## Calculated shear modulus and bulk modulus of crystals that contain phosphorus

We calculated the shear modulus and bulk modulus of 15 crystals that contain phosphorus with PBEsol, using the unnamed code. The values are collected below.

```
crystal          structure  shear modulus (GPa)  bulk modulus (GPa)
LaCrPO              P4/nmm                   49                95.6
Ga5AsP3N               R3m                   46                87.9
AlGa4P5              I-4m2                   51                85.4
Ga6P5N                  Cm                   53                84.7
AlGa10InAs2P10          P1                   47                73.8
GaP                WC type                   30                85.2
Ca4P2O              I4/mmm                   47                66.5
Th4As3PTe4           I-42m                   40                85.2
Sr2NiCuP2            P-6m2                   48                80.8
Ga3Sb2P              I-4m2                   36                59.6
MgSiAsP         I2_12_12_1                   29                68.3
CuBiPCl             Pmn2_1                   20                46.1
AlGa2P3              I-4m2                   50                85.6
Mo6As5P              P-62m                  119               207.5
GaPSe2S2                C2                   15                22.5
```

The highest bulk modulus in the table belongs to Mo6As5P (207.5 GPa), the lowest to GaPSe2S2 (22.5 GPa). Sorting by bulk modulus roughly sorts by shear modulus too: a higher bulk modulus mostly goes with a higher shear modulus.

Ga5AsP3N goes against this tendency. Its bulk modulus is higher than that of Ga6P5N (87.9 GPa against 84.7 GPa), yet its shear modulus is lower (46 GPa against 53 GPa). Likewise, GaP has a higher bulk modulus than Ca4P2O (85.2 GPa against 66.5 GPa) but a shear modulus that is lower (30 GPa against 47 GPa).

Not every crystal listed here is known to be possible to make, and some exist only as calculations.